### Crystals of space group Imm2 that contain sulfur and their calculated density and volume per atom

The density and volume per atom of the 8 crystals of space group Imm2 that contain sulfur in the following table are calculated values, obtained with PBEsol as implemented in GPAW. Unlike the other columns, the mean atomic mass is derived from the formula rather than calculated.

```
crystal     mean atomic mass (u)  density (g/cm³)  volume per atom (Å³)
Ga2S3                         47             3.63                21.549
Zr2SeS3                       60             4.27                23.203
In4Cu4Se7S                    81             5.69                23.684
ReSnTe2S2                    104             6.38                27.073
Nb2SiS                        61             6.47                15.777
Nb2GeS                        73             7.47                16.141
Nb2SnS                        84             7.80                17.921
Nb2PbS                       106             9.34                18.885
```

There is a general tendency for the density to be higher in crystals whose mean atomic mass is higher. This is not without exceptions. In4Cu4Se7S, whose mean atomic mass of 81 u is higher than that of Nb2SiS (61 u), has a density of 5.69 g/cm³, which is lower than the 6.47 g/cm³ of Nb2SiS. Although its atoms are heavier, In4Cu4Se7S is the less dense of the two because they take up more room, with a volume per atom of 23.684 Å³ against 15.777 Å³ for Nb2SiS. Density is the mean atomic mass divided by the volume per atom, so the larger volume accounts for the result. Similar mean atomic masses, 104 u for ReSnTe2S2 and 106 u for Nb2PbS, go here with distinctly different densities, 6.38 g/cm³ and 9.34 g/cm³.